A table of minimum direct gaps for crystals that contain barium

For 12 crystals that contain barium, the minimum direct gaps were calculated with HSE06@PBE in GPAW, and the table gathers the results. The atomic positions and cell shapes were taken from PBEsol relaxations done beforehand. Unlike the other columns, the mean atomic mass comes straight from the formula rather than from the calculations.

```
crystal              minimum direct gap (eV)  mean atomic mass (u)
Ba3Nb2PbO9 (P-3m1)                     3.551                 63.27
BaLiSb (P-6m2)                         1.221                 88.68
Ba2NaTlI6 (P4/mmm)                     3.446                126.34
BaF2 (Pnma)                            9.352                 58.44
Ba2NbInO6 (P4/mmm)                     3.421                 57.84
BaCd2P2 (P-3m1)                        1.562                 84.82
BaGe3SnO9 (P-6c2)                      4.924                 44.14
Ba2SrSO6 (Fm-3m)                       5.669                 49.03
Ba2CdHgTe4 (Pmn2_1)                    1.625                137.26
BaCdAs2O7 (P-1)                        4.449                 46.51
BaSrO2 (R-3m)                          4.100                 64.24
Ba2TaInO6 (P4/mmm)                     3.876                 66.64
```

Sorting the table by minimum direct gap reveals a broad trend: crystals with a larger minimum direct gap mostly have a lower mean atomic mass. BaF2 and BaCdAs2O7 do not fit the pattern. The minimum direct gap of BaF2, 9.352 eV, is larger than that of BaCdAs2O7, 4.449 eV, but its mean atomic mass is higher: 58.44 u versus 46.51 u. Comparing BaSrO2 with Ba2NbInO6 gives one more exception. The larger minimum direct gap belongs to BaSrO2, at 4.100 eV against 3.421 eV, but its mean atomic mass of 64.24 u is still higher than the 57.84 u of Ba2NbInO6. At the top stands BaF2, whose minimum direct gap of 9.352 eV is the largest in the table. At the other end lies BaLiSb, at 1.221 eV. Calculations of this kind do not show whether all of these crystals can be made. Some of them exist only on paper.